Here we have 19 crystals that contain nickel. Their volume per atom and maximum atomic spin moment were computed with PBE+U, using VASP 6.6.1. The formula alone gives the mean atomic mass, so that column does not depend on the calculations.

```json
[
  {"crystal": "Li5Ni3As4O16", "structure": "Pm", "volume per atom (Å³)": 10.95, "mean atomic mass (u)": 27, "max. spin moment of an atom (μB)": 1.79},
  {"crystal": "Cr2Fe2NiO8", "structure": "Cmce", "volume per atom (Å³)": 11.20, "mean atomic mass (u)": 31, "max. spin moment of an atom (μB)": 4.26},
  {"crystal": "Li6V2NiF18", "structure": "C2/m", "volume per atom (Å³)": 11.85, "mean atomic mass (u)": 20, "max. spin moment of an atom (μB)": 1.82},
  {"crystal": "Ca2NiMoO6", "structure": "Fm-3m", "volume per atom (Å³)": 11.97, "mean atomic mass (u)": 33, "max. spin moment of an atom (μB)": 1.78},
  {"crystal": "MnNiCuF6", "structure": "P4_2nm", "volume per atom (Å³)": 12.23, "mean atomic mass (u)": 32, "max. spin moment of an atom (μB)": 4.60},
  {"crystal": "NiRh2F8", "structure": "P2_1/c", "volume per atom (Å³)": 12.54, "mean atomic mass (u)": 38, "max. spin moment of an atom (μB)": 1.84},
  {"crystal": "Ca7NiIr2O12", "structure": "R32", "volume per atom (Å³)": 12.73, "mean atomic mass (u)": 42, "max. spin moment of an atom (μB)": 1.76},
  {"crystal": "BaMn2Ni2O8", "structure": "R-3", "volume per atom (Å³)": 12.75, "mean atomic mass (u)": 38, "max. spin moment of an atom (μB)": 1.85},
  {"crystal": "EuNi4C", "structure": "P6/mmm", "volume per atom (Å³)": 12.76, "mean atomic mass (u)": 66, "max. spin moment of an atom (μB)": 6.71},
  {"crystal": "GdNi9Ge2", "structure": "I4_1/amd", "volume per atom (Å³)": 12.79, "mean atomic mass (u)": 69, "max. spin moment of an atom (μB)": 6.89},
  {"crystal": "InNiCuF6", "structure": "P4_2nm", "volume per atom (Å³)": 13.32, "mean atomic mass (u)": 39, "max. spin moment of an atom (μB)": 1.83},
  {"crystal": "Sr2MnNiO5", "structure": "Ima2", "volume per atom (Å³)": 13.89, "mean atomic mass (u)": 41, "max. spin moment of an atom (μB)": 3.65},
  {"crystal": "NiAs2O4", "structure": "P4_2/mbc", "volume per atom (Å³)": 14.39, "mean atomic mass (u)": 39, "max. spin moment of an atom (μB)": 1.79},
  {"crystal": "EuNi5As3", "structure": "Cmcm", "volume per atom (Å³)": 15.13, "mean atomic mass (u)": 74, "max. spin moment of an atom (μB)": 6.71},
  {"crystal": "RbNiPdF5", "structure": "Imma", "volume per atom (Å³)": 15.86, "mean atomic mass (u)": 43, "max. spin moment of an atom (μB)": 1.83},
  {"crystal": "Sr2NiBiO5", "structure": "Ima2", "volume per atom (Å³)": 16.13, "mean atomic mass (u)": 58, "max. spin moment of an atom (μB)": 1.77},
  {"crystal": "KInNiF6", "structure": "Imma", "volume per atom (Å³)": 17.36, "mean atomic mass (u)": 36, "max. spin moment of an atom (μB)": 1.84},
  {"crystal": "CsCdNiF6", "structure": "Imma", "volume per atom (Å³)": 17.36, "mean atomic mass (u)": 46, "max. spin moment of an atom (μB)": 2.31},
  {"crystal": "Cs2Ni2O3", "structure": "P2_1/c", "volume per atom (Å³)": 26.83, "mean atomic mass (u)": 62, "max. spin moment of an atom (μB)": 1.56}
]
```

In this table, the maximum atomic spin moment and the mean atomic mass show no clear relation to each other. The maximum atomic spin moment runs from 1.56 μB for Cs2Ni2O3 up to 6.89 μB for GdNi9Ge2. Li6V2NiF18 and RbNiPdF5 have nearly the same maximum atomic spin moment (1.82 μB and 1.83 μB), but clearly different mean atomic masses: 20 u against 43 u.